### Table of maximum atomic spin moments for crystals of two elements

Here we list 7 crystals of two elements together with their maximum atomic spin moments. The values are results of WC calculations that we run in Elk. All structures come from a prior relaxation with PBEsol. The formula gives the mean atomic mass, so no calculation enters it.

```
crystal  structure  max. spin moment of an atom (μB)  mean atomic mass (u)
TbTe2       P4/nmm                             5.720                 138.0
MnPt     CsCl type                             3.816                 125.0
MnSe     NiAs type                             3.868                  67.0
CoCu2     fluorite                             1.449                  62.0
SmH2      fluorite                             5.504                  50.8
MnAl     CsCl type                             1.819                  41.0
CeB6         Pm-3m                             0.525                  29.3
```

TbTe2 shows the largest maximum atomic spin moment in the table, at 5.720 μB, while CeB6 has the smallest, at 0.525 μB. The table shows a tendency for mean atomic mass and maximum atomic spin moment to rise together. The tendency does not hold for MnPt and SmH2. With 125.0 u against 50.8 u, MnPt has the higher mean atomic mass, yet its maximum atomic spin moment (3.816 μB) is smaller than that of SmH2 (5.504 μB).